## Exercise: Young's modulus, density, mean nearest-neighbour distance and formation energy across crystals of space group I4mm that contain copper

The table below lists the calculated Young's modulus, density, mean nearest-neighbour distance and formation energy of 19 crystals of space group I4mm that contain copper, obtained with PET-OMat-S in UPET.

```json
[
  {"crystal": "Sc2Hf2CuAg3", "Young's modulus (GPa)": 65, "density (g/cm³)": 8.933, "mean nearest-neighbour distance (Å)": 2.8845, "formation energy (eV/atom)": -0.100},
  {"crystal": "BaCuSn3", "Young's modulus (GPa)": 44, "density (g/cm³)": 6.707, "mean nearest-neighbour distance (Å)": 2.8739, "formation energy (eV/atom)": -0.395},
  {"crystal": "Sc2Hf2Cu3Ag", "Young's modulus (GPa)": 82, "density (g/cm³)": 8.639, "mean nearest-neighbour distance (Å)": 2.8161, "formation energy (eV/atom)": -0.148},
  {"crystal": "Cu2AgAuSn2", "Young's modulus (GPa)": 70, "density (g/cm³)": 9.889, "mean nearest-neighbour distance (Å)": 2.7242, "formation energy (eV/atom)": -0.038},
  {"crystal": "Cu2Au2SnSb", "Young's modulus (GPa)": 71, "density (g/cm³)": 11.149, "mean nearest-neighbour distance (Å)": 2.7204, "formation energy (eV/atom)": -0.072},
  {"crystal": "TiCu2AgW", "Young's modulus (GPa)": 124, "density (g/cm³)": 10.517, "mean nearest-neighbour distance (Å)": 2.7080, "formation energy (eV/atom)": 0.223},
  {"crystal": "Cu2AuPdSn2", "Young's modulus (GPa)": 66, "density (g/cm³)": 10.294, "mean nearest-neighbour distance (Å)": 2.6941, "formation energy (eV/atom)": -0.183},
  {"crystal": "La4Al12CuAgAu2", "Young's modulus (GPa)": 116, "density (g/cm³)": 5.770, "mean nearest-neighbour distance (Å)": 2.6590, "formation energy (eV/atom)": -0.568},
  {"crystal": "TiNbCu3", "Young's modulus (GPa)": 106, "density (g/cm³)": 7.737, "mean nearest-neighbour distance (Å)": 2.5879, "formation energy (eV/atom)": 0.021},
  {"crystal": "CoCuPt", "Young's modulus (GPa)": 215, "density (g/cm³)": 13.569, "mean nearest-neighbour distance (Å)": 2.5591, "formation energy (eV/atom)": -0.013},
  {"crystal": "NiCu4Ag2", "Young's modulus (GPa)": 83, "density (g/cm³)": 9.399, "mean nearest-neighbour distance (Å)": 2.5393, "formation energy (eV/atom)": 0.057},
  {"crystal": "Al6CuIrMo", "Young's modulus (GPa)": 82, "density (g/cm³)": 5.467, "mean nearest-neighbour distance (Å)": 2.5389, "formation energy (eV/atom)": -0.173},
  {"crystal": "Al6CoCuMo", "Young's modulus (GPa)": 89, "density (g/cm³)": 4.226, "mean nearest-neighbour distance (Å)": 2.4841, "formation energy (eV/atom)": -0.049},
  {"crystal": "AlNiCu", "Young's modulus (GPa)": 109, "density (g/cm³)": 6.850, "mean nearest-neighbour distance (Å)": 2.4761, "formation energy (eV/atom)": -0.346},
  {"crystal": "Co3Ni2Cu2", "Young's modulus (GPa)": 207, "density (g/cm³)": 9.020, "mean nearest-neighbour distance (Å)": 2.4756, "formation energy (eV/atom)": 0.032},
  {"crystal": "CoNiCu", "Young's modulus (GPa)": 202, "density (g/cm³)": 9.000, "mean nearest-neighbour distance (Å)": 2.4589, "formation energy (eV/atom)": 0.060},
  {"crystal": "AlCoCu", "Young's modulus (GPa)": 176, "density (g/cm³)": 6.927, "mean nearest-neighbour distance (Å)": 2.4576, "formation energy (eV/atom)": -0.209},
  {"crystal": "Mn4Fe3Co4Ni4Cu", "Young's modulus (GPa)": 157, "density (g/cm³)": 8.112, "mean nearest-neighbour distance (Å)": 2.4485, "formation energy (eV/atom)": -0.021},
  {"crystal": "Mn4FeCo4Ni4Cu3", "Young's modulus (GPa)": 154, "density (g/cm³)": 8.395, "mean nearest-neighbour distance (Å)": 2.4474, "formation energy (eV/atom)": 0.033}
]
```

The Young's modulus ranges from 44 GPa for BaCuSn3 up to 215 GPa for CoCuPt. If the rows are compared pairwise, the one with the larger mean nearest-neighbour distance usually has the lower Young's modulus. Compare TiCu2AgW with Al6CuIrMo. With 2.7080 Å against 2.5389 Å, TiCu2AgW has the larger mean nearest-neighbour distance, and still its Young's modulus is higher: 124 GPa against 82 GPa. For AlNiCu the mean nearest-neighbour distance is 2.4761 Å, for Co3Ni2Cu2 it is 2.4756 Å, nearly equal. Their Young's modulus, however, is 109 GPa and 207 GPa respectively. Averaged over the 7 crystals that contain cobalt, the Young's modulus comes to 171 GPa, compared with 85 GPa for the rest.